**Net spin moments per atom for a set of crystals that contain oxygen**

Calculations with AM05 in VASP have given us the net spin moments per atom of 8 crystals that contain oxygen, which are set out in the table below. The geometries entering these calculations come from an earlier relaxation with PBEsol. The mean atomic mass in the table is not a result of the calculations but follows directly from the formula.

| crystal | mean atomic mass (u) | net moment per atom (μB) |
|---|---|---|
| CrPdO2 (C2/m) | 47.6 | 0.00 |
| Hf3VO8 (C2/m) | 59.5 | 0.08 |
| AlRu2O4 (spinel) | 41.9 | 0.15 |
| TaNbV2O8 (C222) | 42.0 | 0.31 |
| MnAlBi2O6 (R3) | 59.6 | 0.40 |
| VAlO3 (R-3) | 25.2 | 0.40 |
| Ni3TeO6 (R3) | 40.0 | 0.60 |
| Mn4Co4CO (P4/mmm) | 48.3 | 1.58 |

The net spin moment per atom and the mean atomic mass do not appear to be connected in any clear way for these crystals. The net spin moment per atom ranges from 0.00 μB for CrPdO2 up to 1.58 μB for Mn4Co4CO.